## Elastic constant C33 and longitudinal speed of sound for a set of crystals that contain nickel

Calculated with PET-OMat-S in UPET 0.3.1, the elastic constant C33 and longitudinal speed of sound of 11 crystals that contain nickel are collected in the table below.

| crystal | structure | C33 (GPa) | longitudinal speed of sound (km/s) |
|---|---|---|---|
| Co7NiSi8 | R3 | 373 | 7.45 |
| CoNi | P4/mmm | 277 | 5.94 |
| NiCuRh | P3m1 | 319 | 5.42 |
| Ni4GeS8 | F-43m | 72 | 4.52 |
| MnAlInNi | P4/mmm | 142 | 5.01 |
| Co2Ni2SiGe | P-6m2 | 325 | 5.55 |
| CdNiTeSe | R3m | 82 | 3.18 |
| Zr2NiRuSi2 | R-3m | 194 | 5.49 |
| FeCoNi2 | P-3m1 | 356 | 5.70 |
| Ni3Pb2 | R-3m | 146 | 3.51 |
| NiO | R-3m | 281 | 6.73 |

Elastic constant C33 ranges from 72 GPa for Ni4GeS8 up to 373 GPa for Co7NiSi8. Longitudinal speed of sound and elastic constant C33 tend to rise together here, with some exceptions. Against the tendency, CoNi shows a higher longitudinal speed of sound than NiCuRh (5.94 km/s vs. 5.42 km/s), while its elastic constant C33 is lower (277 GPa vs. 319 GPa). The same break in the pattern appears for NiO and Co2Ni2SiGe. NiO's longitudinal speed of sound is higher, at 6.73 km/s against 5.55 km/s, whereas NiO's elastic constant C33 is lower, at 281 GPa against 325 GPa. For NiCuRh and Zr2NiRuSi2, longitudinal speed of sound is almost identical at 5.42 km/s and 5.49 km/s, whereas elastic constant C33 differs clearly, at 319 GPa and 194 GPa. Splitting the table, the 4 crystals that contain cobalt average 333 GPa in elastic constant C33, while the remaining ones average 177 GPa.